Calculated minimum direct gaps: crystals of space group R3

Calculated minimum direct gaps are given here for 12 crystals of space group R3. The method is r2SCAN, and the program is GPAW 26.7.0. Before these calculations, all structures were relaxed with PBEsol. The mean atomic mass is not a calculated result. It follows from the formula.

| crystal | minimum direct gap (eV) | mean atomic mass (u) |
|---|---|---|
| Al3GaO6 | 5.7 | 24.67 |
| ZnCdSn2O6 | 2.0 | 51.12 |
| Nb2SnO6 | 2.5 | 44.50 |
| Li7VO6 | 2.1 | 13.97 |
| Ga3InO6 | 2.9 | 42.00 |
| MgTiSb2S6 | 1.0 | 50.81 |
| Li2HfMoO6 | 3.5 | 38.43 |
| NaLiBi2O6 | 1.9 | 54.39 |
| NaHgAs3O6 | 2.3 | 49.49 |
| Ga7As3P4 | 1.9 | 59.77 |
| KHgAs3O6 | 2.2 | 50.95 |
| HfZn2GeO6 | 3.8 | 47.79 |

At 5.7 eV, Al3GaO6 has the largest minimum direct gap in the table. At the other end stands MgTiSb2S6, with 1.0 eV. Crystals with a larger minimum direct gap mostly have a lower mean atomic mass. The rule has exceptions. The tendency fails for HfZn2GeO6 and Li7VO6. The minimum direct gap is 3.8 eV for HfZn2GeO6 and 2.1 eV for Li7VO6. The mean atomic mass is 47.79 u for HfZn2GeO6 and 13.97 u for Li7VO6, so that of HfZn2GeO6 is higher. In the table, 3 crystals contain gallium. Their mean minimum direct gap is 3.5 eV, against 2.4 eV for the rest.

Not every crystal listed here is known to be makeable. Some exist only as calculated structures.